The table below lists the gap between filled and empty levels, maximum atomic spin moment, distance to the site's neighbours and substitution energy of 16 arsenic-doped crystals that contain oxygen, all calculated with PBEsol in the unnamed code.

| crystal | crystal structure | defect | gap between filled and empty levels (eV) | max. spin moment of an atom (μB) | mean distance to neighbours (Å) | substitution energy (eV) |
|---|---|---|---|---|---|---|
| TiO2 | I4_1/amd | As-doped, cell of 30 atoms | 0.371 | 0.3 | 2.434 | 7.490 |
| Ta3NbO10 | Amm2 | As-doped, cell of 28 atoms | 0.763 | 0.4 | 2.611 | 5.890 |
| ZrSiO4 | I4_1/amd | As-doped, cell of 48 atoms | 0.782 | 0.3 | 2.134 | 9.067 |
| ZnAlNO | Pmc2_1 | As-doped, cell of 32 atoms | 0.000 | 0.3 | 2.320 | 7.117 |
| Ca3SiO5 | R3m | As-doped, cell of 27 atoms | 0.000 | 0.2 | 2.221 | 7.432 |
| Ca2SnO4 | Pbam | As-doped, cell of 28 atoms | 0.098 | 0.4 | 2.648 | 6.406 |
| ZnAl2O4 | spinel | As-doped, cell of 28 atoms | 0.345 | 0.3 | 2.122 | 4.695 |
| MgSiO3 | Pnma | As-doped, cell of 40 atoms | 0.538 | 0.3 | 2.297 | 10.704 |
| BaTiO3 | Amm2 | As-doped, cell of 40 atoms | 0.000 | 0.4 | 2.360 | 8.286 |
| V2O5 | Pmmn | As-doped, cell of 28 atoms | 0.000 | 0.9 | 1.748 | 2.816 |
| PbTiO3 | P4mm | As-doped, cell of 40 atoms | 0.208 | 0.2 | 1.927 | 6.809 |
| Li2O | antifluorite | As-doped, cell of 48 atoms | 0.000 | 0.3 | 2.314 | 7.786 |
| ZnWO4 | P2/c | As-doped, cell of 24 atoms | 0.516 | 0.3 | 2.354 | 5.990 |
| CaO | rock salt | As-doped, cell of 32 atoms | 0.000 | 0.4 | 2.632 | 8.018 |
| KZn2BBr2O3 | R32 | As-doped, cell of 36 atoms | 0.452 | 0.2 | 2.038 | 5.812 |
| BiFeO3 | R3c | As-doped, cell of 30 atoms | 0.114 | 3.5 | 2.616 | 4.282 |

Averaged over the 3 crystals that contain calcium, the gap between filled and empty levels is 0.033 eV. For the remaining crystals the mean is 0.315 eV. In this table, the maximum atomic spin moment and the gap between filled and empty levels show no clear relation to each other. Defect energies here refer to neutral defects and to atoms exchanged with the pure elements.